Crystals that contain oxygen: volume per atom and formation energy

We calculated the volume per atom and formation energy for 10 crystals that contain oxygen with SevenNet-0 in SevenNet, and the results are listed below. The mean atomic mass in the table is not a result of the calculations. It follows directly from the chemical formula.

```
crystal,mean atomic mass (u),volume per atom (Å³),formation energy (eV/atom)
LiHO (Pmc2_1),8.0,8.29,-1.574
Ca2PH3O6 (P-62m),17.5,10.85,-2.004
SiO2 (fluorite),20.0,8.00,-1.622
CaMgO2 (R-3m),24.1,11.91,-2.774
CeZnCuO4 (I4mm),47.6,12.44,-1.870
SrCaZrHfO6 (F-43m),49.3,14.31,-3.249
BaSrZr2O6 (Amm2),50.3,15.13,-3.247
MgZr2PbO6 (R3m),51.0,15.08,-2.592
HfTi2Sn3O9 (P4mm),51.6,13.93,-2.397
HfCdO3 (C2/m),67.8,14.14,-2.504
```

Of all the crystals in the table, BaSrZr2O6 has the largest volume per atom, 15.13 Å³, and SiO2 has the smallest, 8.00 Å³. Crystals with a higher formation energy mostly have a smaller volume per atom. The trend is not followed by HfTi2Sn3O9 and CaMgO2. The formation energy of HfTi2Sn3O9 is higher (-2.397 eV/atom, against -2.774 eV/atom for CaMgO2), while the volume per atom of HfTi2Sn3O9, at 13.93 Å³, is larger than the 11.91 Å³ of CaMgO2. The 3 crystals that contain zirconium have a mean volume per atom of 14.84 Å³. For the others, the mean is 11.37 Å³. A word of caution: whether all of these crystals can be made is not something these calculations can show. Some of them are only on paper.